We calculate volume per atom, density and lattice parameter c for 10 crystals of space group Cmmm that contain phosphorus with PBEsol, running the unnamed code, and list the results below. The column of mean atomic mass comes from the chemical formula alone.

<table>
<tr><th>crystal</th><th>volume per atom (Å³)</th><th>density (g/cm³)</th><th>c (Å)</th><th>mean atomic mass (u)</th></tr>
<tr><td>TaPO4</td><td>9.449</td><td>8.082</td><td>2.67</td><td>45.99</td></tr>
<tr><td>BiPO4</td><td>11.553</td><td>7.281</td><td>2.88</td><td>50.66</td></tr>
<tr><td>In4SbAs2P</td><td>23.201</td><td>6.816</td><td>3.97</td><td>95.23</td></tr>
<tr><td>GaIn3P4</td><td>19.388</td><td>5.761</td><td>3.79</td><td>67.26</td></tr>
<tr><td>Al2In2SbAs2P</td><td>21.140</td><td>5.756</td><td>3.87</td><td>73.27</td></tr>
<tr><td>SbPO4</td><td>10.818</td><td>5.545</td><td>2.78</td><td>36.12</td></tr>
<tr><td>NbPO4</td><td>9.432</td><td>5.513</td><td>2.66</td><td>31.31</td></tr>
<tr><td>VPO4</td><td>8.586</td><td>4.703</td><td>2.65</td><td>24.32</td></tr>
<tr><td>Al4SbAs2P</td><td>18.697</td><td>4.557</td><td>3.67</td><td>51.31</td></tr>
<tr><td>VPF</td><td>14.143</td><td>3.950</td><td>2.90</td><td>33.64</td></tr>
</table>

The lattice parameter c is largest for In4SbAs2P (3.97 Å) and smallest for VPO4 (2.65 Å). The volume per atom and the lattice parameter c put the crystals in identical order.